Below are 14 films with (10-10) faces with their surface energy, mean nearest-neighbour distance, ionisation energy and minimum direct gap. All values were calculated with r2SCAN in VASP 6.6.1.

```json
[
  {"crystal": "Al2Ga3SbAs3N3(10-10)", "crystal structure": "P31m", "film": "15.4 Å", "surface energy (J/m²)": -0.69, "mean nearest-neighbour distance (Å)": 2.112, "ionisation energy (eV)": 4.5, "minimum direct gap (eV)": 0.5},
  {"crystal": "CsCaBr3(10-10)", "crystal structure": "P6_3/mmc", "film": "13.4 Å", "surface energy (J/m²)": 0.08, "mean nearest-neighbour distance (Å)": 3.060, "ionisation energy (eV)": 6.4, "minimum direct gap (eV)": 4.9},
  {"crystal": "CsICl2(10-10)", "crystal structure": "R-3m", "film": "5.4 Å", "surface energy (J/m²)": 0.12, "mean nearest-neighbour distance (Å)": 2.801, "ionisation energy (eV)": 6.1, "minimum direct gap (eV)": 2.4},
  {"crystal": "Cd3TeSe2(10-10)", "crystal structure": "P6_3mc", "film": "11.4 Å", "surface energy (J/m²)": 0.26, "mean nearest-neighbour distance (Å)": 2.654, "ionisation energy (eV)": 5.6, "minimum direct gap (eV)": 1.3},
  {"crystal": "CdSe(10-10)", "crystal structure": "wurtzite", "film": "7.5 Å", "surface energy (J/m²)": 0.32, "mean nearest-neighbour distance (Å)": 2.586, "ionisation energy (eV)": 6.0, "minimum direct gap (eV)": 1.7},
  {"crystal": "ZnSe(10-10)", "crystal structure": "wurtzite", "film": "7.0 Å", "surface energy (J/m²)": 0.37, "mean nearest-neighbour distance (Å)": 2.376, "ionisation energy (eV)": 6.0, "minimum direct gap (eV)": 2.4},
  {"crystal": "MgTe(10-10)", "crystal structure": "NiAs type", "film": "18.1 Å", "surface energy (J/m²)": 0.49, "mean nearest-neighbour distance (Å)": 2.936, "ionisation energy (eV)": 5.9, "minimum direct gap (eV)": 1.8},
  {"crystal": "AlAs(10-10)", "crystal structure": "wurtzite", "film": "3.5 Å", "surface energy (J/m²)": 0.62, "mean nearest-neighbour distance (Å)": 2.384, "ionisation energy (eV)": 5.9, "minimum direct gap (eV)": 3.0},
  {"crystal": "Mg3Se2S(10-10)", "crystal structure": "P-3m1", "film": "9.8 Å", "surface energy (J/m²)": 1.11, "mean nearest-neighbour distance (Å)": 2.497, "ionisation energy (eV)": 4.5, "minimum direct gap (eV)": 1.1},
  {"crystal": "AlInO3(10-10)", "crystal structure": "P6_3/mmc", "film": "8.5 Å", "surface energy (J/m²)": 1.13, "mean nearest-neighbour distance (Å)": 1.902, "ionisation energy (eV)": 5.9, "minimum direct gap (eV)": 2.1},
  {"crystal": "ScAl2GaO6(10-10)", "crystal structure": "P-3m1", "film": "10.9 Å", "surface energy (J/m²)": 1.36, "mean nearest-neighbour distance (Å)": 1.873, "ionisation energy (eV)": 6.2, "minimum direct gap (eV)": 3.0},
  {"crystal": "InN(10-10)", "crystal structure": "wurtzite", "film": "9.2 Å", "surface energy (J/m²)": 1.42, "mean nearest-neighbour distance (Å)": 2.099, "ionisation energy (eV)": 5.2, "minimum direct gap (eV)": 0.5},
  {"crystal": "MgZnO2(10-10)", "crystal structure": "R-3m", "film": "3.5 Å", "surface energy (J/m²)": 1.75, "mean nearest-neighbour distance (Å)": 1.976, "ionisation energy (eV)": 5.6, "minimum direct gap (eV)": 1.9},
  {"crystal": "AlN(10-10)", "crystal structure": "wurtzite", "film": "13.5 Å", "surface energy (J/m²)": 2.44, "mean nearest-neighbour distance (Å)": 1.845, "ionisation energy (eV)": 5.8, "minimum direct gap (eV)": 3.4}
]
```

The mean ionisation energy is 5.2 eV for the 3 crystals that contain nitrogen and 5.8 eV for all the others. On the whole, crystals with a larger minimum direct gap also have a higher ionisation energy, though not without exceptions. There are exceptions, such as AlN(10-10) compared with CdSe(10-10). The minimum direct gap is larger for AlN(10-10), at 3.4 eV rather than 1.7 eV, and yet the ionisation energy is lower, at 5.8 eV rather than 6.0 eV.